### Point defects in crystals that contain cadmium: outward shift of the neighbours, maximum shift of a host atom and gap between filled and empty levels

For 9 point defects in crystals that contain cadmium, the outward shift of the neighbours, maximum shift of a host atom and gap between filled and empty levels were calculated in the unnamed plane-wave code with r2SCAN+D3(BJ). The results are tabulated here.

| crystal | crystal structure | defect | mean outward shift of neighbours (Å) | max. shift of a host atom (Å) | gap between filled and empty levels (eV) |
|---|---|---|---|---|---|
| Zn2Cd2SeS3 | R3m | S vacancy (next to 4 Cd), cell of 31 atoms | -0.40 | 0.521 | 1.48 |
| MgZnCd2S4 | P3m1 | S vacancy (next to 3 Cd and 1 Zn), cell of 31 atoms | -0.26 | 0.501 | 1.87 |
| Zn2CdO3 | P3m1 | Zn vacancy (site 3 of 4), cell of 47 atoms | 0.15 | 0.164 | 0.00 |
| CdSnAs2 | P-4m2 | Cd vacancy, cell of 31 atoms | -0.36 | 0.394 | 0.00 |
| YInCdO4 | R3m | In vacancy, cell of 27 atoms | 0.37 | 0.507 | 0.11 |
| Zn7CdS8 | P3m1 | S vacancy (site 8 of 8), cell of 47 atoms | -0.26 | 0.845 | 1.67 |
| CdCl2 | R-3m | Cl vacancy, cell of 47 atoms | -0.16 | 0.168 | 0.67 |
| Zn3CdO4 | P3m1 | Zn-on-Cd antisite (site 2 of 2), cell of 48 atoms | -0.19 | 0.244 | 0.58 |
| ZnCdC2O6 | R-3 | O vacancy, cell of 39 atoms | -0.11 | 0.529 | 3.46 |

The largest maximum shift of a host atom belongs to the S vacancy in Zn7CdS8, at 0.845 Å. The smallest maximum shift of a host atom belongs to the Zn vacancy in Zn2CdO3, at 0.164 Å. In most cases, the gap between filled and empty levels is larger where the maximum shift of a host atom is larger. One case against the trend: for the S vacancy in Zn2Cd2SeS3 the maximum shift of a host atom is 0.521 Å and the gap between filled and empty levels is 1.48 eV, for the S vacancy in MgZnCd2S4 the maximum shift of a host atom is 0.501 Å and the gap between filled and empty levels is 1.87 eV. The larger maximum shift of a host atom here comes with the smaller gap between filled and empty levels. Averaged over the 3 crystals that contain sulfur, the maximum shift of a host atom is 0.622 Å. Averaged over the others, it is 0.334 Å. Similar maximum shift of a host atom, different gap between filled and empty levels: the S vacancy in MgZnCd2S4 with 0.501 Å and 1.87 eV, the In vacancy in YInCdO4 with 0.507 Å and 0.11 eV.